### Net spin moments per atom of crystals of space group P4/nmm

The net spin moments per atom given here for 20 crystals of space group P4/nmm were obtained by calculation, using PBE as implemented in FLEUR. The crystal structures had been relaxed with PBEsol before these calculations were made. Please keep in mind that the mean atomic mass follows from the formula alone and did not come out of the calculations.

```
crystal	net moment per atom (μB)	mean atomic mass (u)
YMnGa	0.784	71.2
VMnAs	0.774	60.3
PrTaTe	0.757	149.8
LiNdSO	0.750	49.8
CoCu	0.736	61.2
Na2NdBiSb	0.712	104.2
LaFeBiO	0.630	104.9
CeMnSbO	0.630	83.2
PrSbTe	0.628	130.1
YMnSi	0.612	57.3
LaCrAsO	0.573	70.5
VCuTeO	0.522	64.5
LiPrSO	0.500	49.0
VNiPd	0.302	72.0
VNiPt	0.260	101.6
CaCeSbO	0.247	79.5
LaCoAsO	0.125	72.2
LaTiGe	0.055	86.5
MnFeSb	0.000	77.5
MnFeAs	0.000	61.9
```

YMnGa and LaCoAsO have nearly the same mean atomic mass (71.2 u and 72.2 u), but clearly different values of the net spin moment per atom: 0.784 μB and 0.125 μB. Knowing the mean atomic mass of a crystal in this set does not tell you much about its net spin moment per atom.